**Results for crystals of space group P-4m2: isotopically pure lattice thermal conductivity at 300 K and elastic constant C12**

Listed here are isotopically pure lattice thermal conductivity at 300 K and elastic constant C12 for 15 crystals of space group P-4m2. They were obtained from calculations with VASP 6.6.1 at the PBEsol level.

<table>
<tr><th>crystal</th><th>lattice thermal conductivity at 300 K, single isotopes (W/(m K))</th><th>C12 (GPa)</th></tr>
<tr><td>SiC3</td><td>244</td><td>25.30</td></tr>
<tr><td>TiSnC2</td><td>77</td><td>70.45</td></tr>
<tr><td>Al2Ga3InN6</td><td>72</td><td>56.94</td></tr>
<tr><td>YScN2</td><td>43</td><td>82.85</td></tr>
<tr><td>YInN2</td><td>40</td><td>69.81</td></tr>
<tr><td>AlGa2InP4</td><td>32</td><td>31.77</td></tr>
<tr><td>Al3InSb2As2</td><td>20</td><td>25.66</td></tr>
<tr><td>AlInAs2</td><td>20</td><td>28.85</td></tr>
<tr><td>AlGa2InAs4</td><td>16</td><td>26.36</td></tr>
<tr><td>InAlSb2</td><td>13</td><td>22.33</td></tr>
<tr><td>Zn2TeSe</td><td>13</td><td>27.36</td></tr>
<tr><td>Cd2SeS</td><td>9</td><td>35.79</td></tr>
<tr><td>Cd2TeSe</td><td>5</td><td>28.49</td></tr>
<tr><td>Cd3HgS4</td><td>3</td><td>38.97</td></tr>
<tr><td>MgHgSe2</td><td>2</td><td>31.80</td></tr>
</table>

No clear dependence of the isotopically pure lattice thermal conductivity at 300 K on the elastic constant C12 can be read from the table. In this table the isotopically pure lattice thermal conductivity at 300 K is highest for SiC3 and lowest for MgHgSe2, with values of 244 W/(m K) and 2 W/(m K). A similar elastic constant C12 does not imply a similar isotopically pure lattice thermal conductivity at 300 K: SiC3 and Al3InSb2As2 have elastic constants C12 of 25.30 GPa and 25.66 GPa, but isotopically pure lattice thermal conductivities at 300 K of 244 W/(m K) and 20 W/(m K).